**Computed values of outward shift of the neighbours, defect formation energy and maximum shift of a host atom for antimony vacancies**

Calculations with LDA in VASP were carried out for 12 antimony vacancies, and the resulting outward shift of the neighbours, defect formation energy and maximum shift of a host atom are tabulated below.

```
crystal      crystal structure                                                       defect  mean outward shift of neighbours (Å)  defect formation energy (eV)  max. shift of a host atom (Å)
Al6Sb2As3P                Pmm2                   Sb vacancy (site 1 of 2), cell of 23 atoms                                -0.334                         3.037                            0.5
AlGaSbAs                    Pm                   Sb vacancy (site 2 of 2), cell of 31 atoms                                -0.302                         2.148                            0.9
Al5GaSb4As2                 C2         Sb vacancy (next to 3 Al and 1 Ga), cell of 35 atoms                                -0.243                         3.038                            0.7
SbAsTe2S                     –                          Sb vacancy, sheet, cell of 34 atoms                                 0.461                         1.689                            0.5
Al3Ga2Sb5                  R3m                   Sb vacancy (site 2 of 5), cell of 29 atoms                                -0.426                         3.277                            0.8
AlGa3Sb4                   R3m                   Sb vacancy (site 3 of 4), cell of 31 atoms                                -0.312                         2.766                            0.9
Sb2TeSe2                     –  Sb vacancy (next to 3 Se and 3 Te), sheet, cell of 34 atoms                                -0.194                         2.004                            0.4
Ga6Sb5P                     Cm                   Sb vacancy (site 3 of 5), cell of 23 atoms                                -0.354                         2.373                            0.8
Ga2InSbAs2                P3m1                                 Sb vacancy, cell of 23 atoms                                -0.202                         2.595                            0.4
Li6SbAs                   R-3m                                 Sb vacancy, cell of 31 atoms                                 0.040                         3.728                            0.2
Sb4Te3S3                  C2/m                   Sb vacancy (site 2 of 2), cell of 29 atoms                                 0.008                         1.526                            0.3
TiMnPd2Sb2                 R3m                   Sb vacancy (site 2 of 2), cell of 23 atoms                                -0.016                         3.819                            0.1
```

Crystals with a larger maximum shift of a host atom are generally found to have a smaller outward shift of the neighbours, although the trend is not followed in every case. If the Sb vacancy in SbAsTe2S is compared with the Sb vacancy in TiMnPd2Sb2, the tendency is seen to be reversed. The maximum shift of a host atom of the Sb vacancy in SbAsTe2S (0.5 Å) is larger than that of the Sb vacancy in TiMnPd2Sb2 (0.1 Å), whereas its outward shift of the neighbours (0.461 Å) is larger than that of the Sb vacancy in TiMnPd2Sb2 (-0.016 Å). Likewise, the tendency is not followed by the Sb vacancy in AlGaSbAs and the Sb vacancy in Al6Sb2As3P. For the Sb vacancy in AlGaSbAs, a maximum shift of a host atom of 0.9 Å is found, against 0.5 Å for the Sb vacancy in Al6Sb2As3P, while the outward shift of the neighbours of the Sb vacancy in AlGaSbAs (-0.302 Å) is larger than that of the Sb vacancy in Al6Sb2As3P (-0.334 Å). A mean outward shift of the neighbours of 0.092 Å is obtained for the 3 crystals that contain tellurium, and one of -0.239 Å for the rest. Of the crystals listed, the Sb vacancy in SbAsTe2S has the largest outward shift of the neighbours (0.461 Å), while the Sb vacancy in Al3Ga2Sb5 has the smallest outward shift of the neighbours (-0.426 Å). Each defect is neutral, and its energy is calculated for atoms exchanged with the pure elements.